## A table of effective hole mass and band gap for crystals that contain germanium

This table gives calculated effective hole mass and band gap for 6 crystals that contain germanium. The calculations used revPBE and were run in SIESTA 5.4.2. The crystal structures were relaxed beforehand with PBEsol.

```
crystal,hole mass (mₑ),band gap (eV)
ZrSi4GeN8 (Pm),1.291,2.55
ScInSiGeO7 (P1),2.304,3.47
GeSe2 (I-42d),0.430,1.62
HfSi4GeN8 (F-43m),1.323,3.09
Ge3Sn3N8 (R-3m),0.714,0.58
Ti3GeO8 (Cm),2.180,2.43
```

The largest effective hole mass belongs to ScInSiGeO7 (2.304 mₑ), the smallest effective hole mass to GeSe2 (0.430 mₑ). The band gap mostly goes up with the effective hole mass. Compare Ge3Sn3N8 and GeSe2. The effective hole mass is 0.714 mₑ for Ge3Sn3N8 and 0.430 mₑ for GeSe2, so Ge3Sn3N8 has the larger effective hole mass. Still, its band gap of 0.58 eV is smaller than the 1.62 eV of GeSe2.

A calculation like this says nothing about whether each crystal can be made. A few of them are known only on paper.